The net spin moment per atom, mean nearest-neighbour distance and density of 10 crystals of three elements were calculated with r2SCAN in VASP 6.6.1 and are gathered in the table that follows. Unlike the other columns, the mean atomic mass comes from the formula alone and not from the calculations.

```
crystal                    mean atomic mass (u)  net moment per atom (μB)  mean nearest-neighbour distance (Å)  density (g/cm³)
InCo4Bi (P-6m2)                              93                      0.95                               2.4649           10.421
GdNiSb (half-Heusler)                       113                      2.33                               2.7619            8.644
NbCrF6 (I4/mmm)                              32                      0.38                               1.9531            3.147
CrGe2Se3 (Immm)                              72                      0.67                               2.7128            5.713
CrPbO3 (cubic perovskite)                    61                      0.40                               2.0872            8.904
MgCr2O4 (I4_1/amd)                           27                      0.00                               1.9717            4.405
Ta2NiO6 (P4_2/mnm)                           57                      0.22                               1.9899            8.421
CrAgO2 (C2/m)                                48                      0.00                               2.0202            6.676
SrMnO2 (P4/mmm)                              44                      0.00                               2.0970            5.419
NdGaO3 (cubic perovskite)                    52                      0.60                               2.0799            7.673
```

No crystal here exceeds GdNiSb in mean nearest-neighbour distance, and none falls below NbCrF6, whose value of 1.9531 Å compares with 2.7619 Å for GdNiSb. On the whole, the mean atomic mass follows the mean nearest-neighbour distance. Where the mean nearest-neighbour distance is larger, the mean atomic mass is usually higher too. Among the crystals that break the pattern are SrMnO2 and Ta2NiO6, where a larger mean nearest-neighbour distance for SrMnO2 (2.0970 Å against 1.9899 Å) goes with a lower mean atomic mass (44 u against 57 u).